**Band gap and mean nearest-neighbour distance for a set of films with (100) faces that contain nitrogen**

The band gap and mean nearest-neighbour distance in the following table are calculated values. They were obtained with PBE in GPAW 26.7.0 for 7 films with (100) faces that contain nitrogen.

```
crystal       crystal structure   film  band gap (eV)  mean nearest-neighbour distance (Å)
YSc5N6(100)                C2/m  4.9 Å           0.00                                2.209
TaNbN2(100)                Amm2  7.4 Å           0.00                                2.144
FeCoN(100)               Pmn2_1  7.0 Å           0.00                                1.855
TaVN(100)                P4/nmm  6.1 Å           0.00                                2.059
ScAlN2(100)                C2/m  6.6 Å           1.26                                2.094
AlB2N3(100)                Imm2  6.8 Å           2.25                                1.582
SiGeN2O(100)               P2_1  4.8 Å           2.57                                1.674
```

The largest mean nearest-neighbour distance in the table belongs to YSc5N6(100) and the smallest mean nearest-neighbour distance to AlB2N3(100). As a tendency, a crystal with a larger mean nearest-neighbour distance has a smaller band gap. One exception is ScAlN2(100), whose mean nearest-neighbour distance of 2.094 Å is larger than the 1.855 Å of FeCoN(100), whilst its band gap, 1.26 eV, is larger than 0.00 eV.